This brief records the maximum atomic spin moment and density of states near the Fermi level calculated for 9 films with (110) faces that contain iron. All values came from LDA calculations run in CP2K. Structure relaxation had been done earlier with PBEsol.

| crystal | crystal structure | film | max. spin moment of an atom (μB) | DOS within 0.2 eV of the Fermi level (states/eV per atom) |
|---|---|---|---|---|
| MnFeCoNi(110) | Pmm2 | 4.0 Å | 3.9 | 1.0 |
| MnFe2Co(110) | P4mm | 3.9 Å | 3.9 | 1.1 |
| Zn2FeO3(110) | – | 9 Å, Fe at the surface | 3.7 | 0.4 |
| MnFe(110) | CsCl type | 3.9 Å | 3.5 | 1.7 |
| FeNiB(110) | Fmmm | 5.3 Å | 3.0 | 0.7 |
| FeCo(110) | CsCl type | 4.0 Å | 2.9 | 0.8 |
| GaFe3(110) | Fm-3m | 4.0 Å | 2.8 | 1.0 |
| FeNi3B2(110) | Fmm2 | 5.4 Å | 2.7 | 0.9 |
| AlFe2Co(110) | – | 8 Å, Al at the surface | 2.7 | 0.9 |

Averaged over the 3 crystals that contain manganese, the maximum atomic spin moment was 3.8 μB, against 3.0 μB for the rest. No clear relation between the maximum atomic spin moment and the density of states near the Fermi level appeared in this table.